Listed here are 8 sulfur vacancies with their outward shift of the neighbours and maximum gap near the Fermi level, all calculated with rev-vdW-DF2 using VASP.

```
crystal    crystal structure                                               defect  mean outward shift of neighbours (Å)  max. gap near the Fermi level (eV)
Hf3TiS8                 P2/m            S vacancy (site 2 of 3), cell of 23 atoms                                 0.349                               1.020
ZnIn2S4                  R3m  S vacancy (next to 3 In and 1 Zn), cell of 27 atoms                                −0.042                               0.681
Sn4SeS7                 P3m1            S vacancy (site 2 of 7), cell of 35 atoms                                 0.068                               0.493
ZrSeS                   P3m1                          S vacancy, cell of 26 atoms                                 0.325                               0.784
W3MoSe5S3               P3m1            S vacancy (site 2 of 3), cell of 35 atoms                                −0.023                               0.316
SiS2                    Ibam                          S vacancy, cell of 35 atoms                                −0.041                               2.511
PtSnSe2S2               P3m1           S vacancy (next to 3 Sn), cell of 23 atoms                                 0.023                               0.380
MnC2S2N2                 P-1                          S vacancy, cell of 27 atoms                                −0.237                               0.876
```

No clear pattern links the maximum gap near the Fermi level to the outward shift of the neighbours in these data. Of the crystals listed, the S vacancy in SiS2 has the largest maximum gap near the Fermi level (2.511 eV) and the S vacancy in W3MoSe5S3 the smallest maximum gap near the Fermi level (0.316 eV). Of the crystals listed, 4 contain selenium. Their mean maximum gap near the Fermi level is 0.493 eV, compared with 1.272 eV for the others.